Below are elastic constant C12, elastic constant C13, mean nearest-neighbour distance and elastic constant C33 of 11 crystals that contain nitrogen. All values come from PET-MAD-S 1.6 calculations in UPET 0.3.1.

```json
[
  {"crystal": "Ge3N4", "structure": "P31c", "C12 (GPa)": 118.0, "C13 (GPa)": 104.8, "mean nearest-neighbour distance (Å)": 1.8315, "C33 (GPa)": 339.7},
  {"crystal": "HgGeN2", "structure": "P3m1", "C12 (GPa)": 82.0, "C13 (GPa)": 94.1, "mean nearest-neighbour distance (Å)": 1.9404, "C33 (GPa)": 338.6},
  {"crystal": "Co2BrN", "structure": "P-4m2", "C12 (GPa)": 35.4, "C13 (GPa)": 69.8, "mean nearest-neighbour distance (Å)": 1.9789, "C33 (GPa)": 194.0},
  {"crystal": "TaV2N3", "structure": "R32", "C12 (GPa)": 154.9, "C13 (GPa)": 89.8, "mean nearest-neighbour distance (Å)": 2.0980, "C33 (GPa)": 798.3},
  {"crystal": "HfNbVN3", "structure": "I4mm", "C12 (GPa)": 248.8, "C13 (GPa)": 120.4, "mean nearest-neighbour distance (Å)": 2.1067, "C33 (GPa)": 434.6},
  {"crystal": "Ti2MoN3", "structure": "P-3m1", "C12 (GPa)": 157.8, "C13 (GPa)": 214.2, "mean nearest-neighbour distance (Å)": 2.1168, "C33 (GPa)": 385.1},
  {"crystal": "TiTa2NbN4", "structure": "R3m", "C12 (GPa)": 150.2, "C13 (GPa)": 199.9, "mean nearest-neighbour distance (Å)": 2.1481, "C33 (GPa)": 365.8},
  {"crystal": "Ta2N", "structure": "P-31m", "C12 (GPa)": 142.0, "C13 (GPa)": 198.1, "mean nearest-neighbour distance (Å)": 2.1503, "C33 (GPa)": 348.9},
  {"crystal": "GaIn5SbN5", "structure": "P3m1", "C12 (GPa)": 75.6, "C13 (GPa)": 27.9, "mean nearest-neighbour distance (Å)": 2.1572, "C33 (GPa)": 66.3},
  {"crystal": "Ta6CN2", "structure": "P312", "C12 (GPa)": 143.7, "C13 (GPa)": 194.3, "mean nearest-neighbour distance (Å)": 2.1612, "C33 (GPa)": 376.1},
  {"crystal": "Sr2NF", "structure": "R-3m", "C12 (GPa)": 32.4, "C13 (GPa)": 25.4, "mean nearest-neighbour distance (Å)": 2.6218, "C33 (GPa)": 107.4}
]
```

The elastic constant C33 and the mean nearest-neighbour distance show no clear relation in this table. The largest mean nearest-neighbour distance is found for Sr2NF and the smallest mean nearest-neighbour distance for Ge3N4, at 2.6218 Å and 1.8315 Å.